Band gap and electron affinity across sheets that contain selenium

What this table holds is the band gap and electron affinity of 12 sheets that contain selenium. None of it is measured: every value comes from HSE06 calculations run in VASP 6.6.1. The geometries used here come from an earlier relaxation with PBE+D3(BJ).

<table>
<tr><th>crystal</th><th>form</th><th>band gap (eV)</th><th>electron affinity (eV)</th></tr>
<tr><td>Sb2Se3</td><td>3 layers</td><td>0.3</td><td>4.876</td></tr>
<tr><td>Bi2Te2Se</td><td>3 layers</td><td>0.7</td><td>4.554</td></tr>
<tr><td>ZrSn3Se8</td><td>single layer</td><td>0.9</td><td>5.656</td></tr>
<tr><td>ZrHfSe4</td><td>2 layers</td><td>1.0</td><td>4.982</td></tr>
<tr><td>HfSe2</td><td>2 layers</td><td>1.1</td><td>4.851</td></tr>
<tr><td>LiHf2CuSe5</td><td>single layer</td><td>1.2</td><td>4.015</td></tr>
<tr><td>Sn2Se3S</td><td>2 layers</td><td>1.3</td><td>5.186</td></tr>
<tr><td>PtSe2</td><td>turned 180°, Se over Se</td><td>1.5</td><td>4.395</td></tr>
<tr><td>MgSbSe3</td><td>2 layers</td><td>1.7</td><td>4.733</td></tr>
<tr><td>InSe</td><td>parallel, Se over a hollow</td><td>1.8</td><td>4.274</td></tr>
<tr><td>WSe2</td><td>2 layers</td><td>1.8</td><td>3.557</td></tr>
<tr><td>GaSe</td><td>3 layers</td><td>2.1</td><td>3.656</td></tr>
</table>

Looking across the table, a larger electron affinity tends to come with a smaller band gap. The tendency does not hold for every pair. Sn2Se3S has the larger electron affinity (5.186 eV against 4.554 eV for Bi2Te2Se), yet its band gap of 1.3 eV is larger than that of Bi2Te2Se, at 0.7 eV. With electron affinities of 4.876 eV and 4.851 eV, Sb2Se3 and HfSe2 are practically level, while their band gaps, 0.3 eV and 1.1 eV, differ clearly.